Calculated effective hole mass and band gap for a set of crystals of space group R3m that contain germanium

Using PBE within GPAW, we calculated the effective hole mass and band gap of 9 crystals of space group R3m that contain germanium. The results are collected in the table. Calculations at the PBE level generally yield band gaps that are smaller than the experimental values.

| crystal | hole mass (mₑ) | band gap (eV) |
|---|---|---|
| Si2GeSnO8 | 2.463 | 3.02 |
| Hf2SiGeO8 | 2.112 | 4.48 |
| ZrHfGeSnO6 | 1.203 | 3.18 |
| Si2GeN4 | 0.859 | 2.51 |
| ScTaPd2Ge2 | 0.791 | 0.60 |
| Ti2Pt2SiGe | 0.702 | 0.87 |
| Ge2SiN4 | 0.697 | 1.91 |
| Si4GeC5 | 0.579 | 1.56 |
| GeTe | 0.192 | 0.55 |

In general, the band gap is larger where the effective hole mass is larger, although the relation is not strict. One departure from the trend concerns ScTaPd2Ge2 and Ge2SiN4: the effective hole mass of ScTaPd2Ge2 is larger (0.791 mₑ versus 0.697 mₑ), yet its band gap (0.60 eV) is smaller than that of Ge2SiN4 (1.91 eV).